The following table holds the mean nearest-neighbour distance, formation energy and density of 8 crystals of space group Pm. The values come from calculations in GPAW 26.7.0 with PBE. The mean atomic mass follows from the chemical formula and is not a result of the calculations.

```
crystal	mean nearest-neighbour distance (Å)	formation energy (eV/atom)	mean atomic mass (u)	density (g/cm³)
MgCdHg2Te3S	2.69	-0.4449	119	6.0
GaInSbAs	2.62	-0.1815	95	5.3
AlGaIn2Sb2As2	2.60	-0.1949	90	5.0
ZnCd2HgSe2S2	2.52	-0.5282	89	5.6
ZrTi2WSi4	2.51	-0.5787	60	6.5
AlGa6InAs8	2.50	-0.3423	72	4.9
ZrHfTi2N2	2.15	-1.2234	66	7.7
Ge2SnN4	1.90	0.1828	46	5.4
```

The mean nearest-neighbour distance is largest for MgCdHg2Te3S, at 2.69 Å, and smallest for Ge2SnN4, at 1.90 Å. Across the table, the mean atomic mass mostly increases with the mean nearest-neighbour distance. Compared with AlGa6InAs8, ZrTi2WSi4 has a larger mean nearest-neighbour distance (2.51 Å against 2.50 Å) but a mean atomic mass that is lower (60 u against 72 u). This pair runs against the tendency.